We look at 12 crystals that contain aluminium in this table. The mean nearest-neighbour distance and density were calculated with PET-OMAD-S+D3(BJ), using UPET. The mean atomic mass is listed for comparison. It is worked out from the formula alone.

<table>
<tr><th>crystal</th><th>structure</th><th>mean nearest-neighbour distance (Å)</th><th>mean atomic mass (u)</th><th>density (g/cm³)</th></tr>
<tr><td>AlBN2</td><td>P3m1</td><td>1.635</td><td>16.5</td><td>3.37</td></tr>
<tr><td>MgAl2SiO6</td><td>P-3m1</td><td>1.797</td><td>20.2</td><td>3.36</td></tr>
<tr><td>Al3InO6</td><td>R32</td><td>1.887</td><td>29.2</td><td>5.15</td></tr>
<tr><td>AlGa5N6</td><td>P3m1</td><td>1.921</td><td>38.3</td><td>5.76</td></tr>
<tr><td>ScAl2GaN4</td><td>R3m</td><td>2.068</td><td>28.1</td><td>5.13</td></tr>
<tr><td>Sc2AlInN4</td><td>P4mm</td><td>2.108</td><td>36.0</td><td>5.60</td></tr>
<tr><td>Al2B2SbP3</td><td>Amm2</td><td>2.118</td><td>36.3</td><td>3.60</td></tr>
<tr><td>Y2Sc2AlInN6</td><td>P2/m</td><td>2.245</td><td>41.1</td><td>5.79</td></tr>
<tr><td>AlGaIn2As2P2</td><td>Fmm2</td><td>2.425</td><td>67.3</td><td>4.79</td></tr>
<tr><td>AlIn3As2P2</td><td>Fmm2</td><td>2.444</td><td>72.9</td><td>4.92</td></tr>
<tr><td>Al3Ga2In5As10</td><td>Pm</td><td>2.482</td><td>77.2</td><td>5.20</td></tr>
<tr><td>AlIn2As3</td><td>P3m1</td><td>2.518</td><td>80.2</td><td>5.21</td></tr>
</table>

- Of all crystals here, AlIn2As3 has the largest mean nearest-neighbour distance: 2.518 Å. AlBN2 has the smallest mean nearest-neighbour distance: 1.635 Å.
- Compare the mean nearest-neighbour distance with the mean atomic mass. On the whole, a larger mean nearest-neighbour distance comes with a higher mean atomic mass.
- Sc2AlInN4 and AlGa5N6 break the pattern. Sc2AlInN4 has the larger mean nearest-neighbour distance, at 2.108 Å against 1.921 Å. Its mean atomic mass, 36.0 u, is lower than the 38.3 u of AlGa5N6.